Calculations with PBE in VASP provide the volume per atom and maximum zone-centre phonon frequency without LO shift of the 13 crystals of space group R-3m compiled below.

\begin{tabular}{lrr}
\hline
crystal & volume per atom (Å³) & max. phonon at Γ, no LO shift (cm⁻¹) \\
\hline
CdPbTe2 & 31.9 & 106 \\
K3Au3Sb2 & 31.9 & 180 \\
Ba2TeO & 31.7 & 212 \\
ScTlTe2 & 32.2 & 221 \\
GeSnS2 & 22.5 & 225 \\
ZnPbS2 & 21.4 & 258 \\
Mg4SiGe & 21.7 & 279 \\
Sr2NCl & 23.6 & 375 \\
LiSbF4 & 13.5 & 438 \\
LiInF4 & 12.2 & 472 \\
NaScO2 & 12.0 & 518 \\
ScAgO2 & 14.2 & 608 \\
K2Sn2O3 & 22.5 & 661 \\
\hline
\end{tabular}

The volume per atom ranges from 12.0 Å³ for NaScO2 to 32.2 Å³ for ScTlTe2. For the majority of entries, a higher maximum zone-centre phonon frequency without LO shift is accompanied by a smaller volume per atom. Comparing K2Sn2O3 with LiSbF4 gives a counterexample. The maximum zone-centre phonon frequency without LO shift of K2Sn2O3 (661 cm⁻¹) exceeds that of LiSbF4 (438 cm⁻¹), while the volume per atom of K2Sn2O3 (22.5 Å³) is larger than that of LiSbF4 (13.5 Å³). A mean volume per atom of 31.9 Å³ is found for the 3 crystals that contain tellurium, against 19.6 Å³ for the rest. ScTlTe2 (221 cm⁻¹) and GeSnS2 (225 cm⁻¹) are nearly matched in maximum zone-centre phonon frequency without LO shift. Their volume per atom, by contrast, is 32.2 Å³ and 22.5 Å³, respectively.

PBE typically overestimates volumes slightly relative to measurement and correspondingly underestimates densities.